Films with (11-20) faces, calculated mean nearest-neighbour distance and ionisation energy

The mean nearest-neighbour distance and ionisation energy of 10 films with (11-20) faces were calculated with r2SCAN, using the unnamed code, and are given in the table.

| crystal | crystal structure | film | mean nearest-neighbour distance (Å) | ionisation energy (eV) |
|---|---|---|---|---|
| La2MgMnO6(11-20) | R-3 | 11.0 Å | 1.99 | 6.0 |
| GaInSb2(11-20) | P3m1 | 4.5 Å | 2.65 | 5.3 |
| Sr3Ca2PbCl12(11-20) | – | 8 Å, Ca at the surface | 2.89 | 6.4 |
| ZnSe(11-20) | wurtzite | 6.1 Å | 2.40 | 6.2 |
| ScInN2(11-20) | R-3m | 8.2 Å | 2.18 | 4.0 |
| NaBiS2(11-20) | R-3m | 12.2 Å | 2.66 | 5.0 |
| In3P2N(11-20) | P3m1 | 7.9 Å | 2.32 | 5.4 |
| Ga2SbAs(11-20) | R3m | 10.4 Å | 2.49 | 4.9 |
| Ta2AsP(11-20) | P-6m2 | 6.6 Å | 2.49 | 4.5 |
| BaNiF6(11-20) | R-3m | 11.0 Å | 1.90 | 9.0 |

Sr3Ca2PbCl12(11-20) has the largest mean nearest-neighbour distance at 2.89 Å. BaNiF6(11-20) has the smallest mean nearest-neighbour distance at 1.90 Å. In this set, mean nearest-neighbour distance does not follow ionisation energy in any clear way.